## The volume per atom and elastic constant C44 of crystals that contain scandium from calculation

Gathered in the table are 10 crystals that contain scandium, together with their volume per atom and elastic constant C44 as calculated with the unnamed plane-wave code using r2SCAN.

```
crystal             volume per atom (Å³)  C44 (GPa)
Sc2AlN3 (P4/mmm)                   10.49      200.1
Sc3GaN4 (P4/mmm)                   10.96      171.4
ScAlO3 (R3c)                        9.76      109.2
Sc3InN (Pm-3m)                     17.68       92.1
ScGa5N6 (R3)                       11.84       86.5
ScAl3Ga2N6 (P3m1)                  11.37       68.5
ScCo (CsCl type)                   14.88       65.5
Sc2Ge (P6_3/mmc)                   19.53       56.6
Y3Sc2InAs6 (P3m1)                  23.02       45.0
Cs2ScInBr6 (Fm-3m)                 38.48        3.2
```

In most of these crystals a higher elastic constant C44 is matched by a smaller volume per atom, although this holds as a tendency rather than a rule. One departure from the trend concerns Sc3InN and ScAl3Ga2N6. Although the elastic constant C44 of Sc3InN is higher, at 92.1 GPa compared with 68.5 GPa, its volume per atom is larger, 17.68 Å³ against 11.37 Å³. Averaged over the 3 crystals that contain indium, the volume per atom is 26.39 Å³, while the other crystals average 12.69 Å³. The largest volume per atom in the set belongs to Cs2ScInBr6 (38.48 Å³), and the smallest to ScAlO3 (9.76 Å³).